Calculated density and volume per atom of crystals that contain sulfur

We calculated the density and volume per atom for 10 crystals that contain sulfur using PBE in VASP, and the results are gathered in the table. The mean atomic mass is not a calculated result. It follows directly from the chemical formula.

\begin{tabular}{lrrrr}
\hline
crystal & structure & mean atomic mass (u) & density (g/cm³) & volume per atom (Å³) \\
\hline
Li2BeS3 & P-3m1 & 20 & 2.304 & 14.30 \\
ZnBe2SO3 & P4mm & 23 & 3.214 & 12.06 \\
Mg4S & P-43m & 26 & 1.729 & 24.83 \\
TiS2 & P6\_3/mmc & 37 & 2.956 & 20.97 \\
MgCd2S3 & P-6m2 & 58 & 4.110 & 23.25 \\
ScGa5S & P-6m2 & 61 & 4.047 & 24.95 \\
MgCd5S6 & P-3m1 & 65 & 5.290 & 20.37 \\
Cd2SO & P3m1 & 68 & 5.311 & 21.33 \\
CdS & R3m & 72 & 4.590 & 26.14 \\
In2Te2S & P4/mmm & 103 & 4.968 & 34.56 \\
\hline
\end{tabular}

The highest density in the table belongs to Cd2SO, at 5.311 g/cm³. At the other end, Mg4S has the lowest density, at 1.729 g/cm³. As a rough rule in this set, the higher the mean atomic mass, the higher the density, with some pairs breaking the pattern.

Compare CdS with MgCd5S6. The mean atomic mass is 72 u for CdS and 65 u for MgCd5S6, so CdS has the higher mean atomic mass. Even so, its density is lower: 4.590 g/cm³ against 5.290 g/cm³. Although the atoms of CdS are heavier than those of MgCd5S6, each takes more room (26.14 Å³ against 20.37 Å³). As density is mean atomic mass divided by volume per atom, this makes CdS the less dense one.